Computed density, band gap and lattice parameter a for crystals of space group P3m1 that contain copper

Here are 6 crystals of space group P3m1 that contain copper. We calculated their density, band gap and lattice parameter a with PBE, using ABINIT 10.8.3.

\begin{tabular}{lrrr}
\hline
crystal & density (g/cm³) & band gap (eV) & a (Å) \\
\hline
AlNiCu & 6.591 & 0.0 & 2.6827 \\
TiAlCu & 5.114 & 0.0 & 2.7799 \\
AlCuAg & 7.207 & 0.0 & 2.8521 \\
LiGaInCuO4 & 5.225 & 0.2 & 3.1837 \\
CuAsS2 & 4.521 & 0.5 & 3.7338 \\
ScCuS2 & 3.904 & 0.9 & 3.7552 \\
\hline
\end{tabular}

Put the band gap next to the lattice parameter a. Mostly, when one goes up, so does the other. Split the table. The 3 crystals that contain aluminium have a mean band gap of 0.0 eV. The others have 0.5 eV.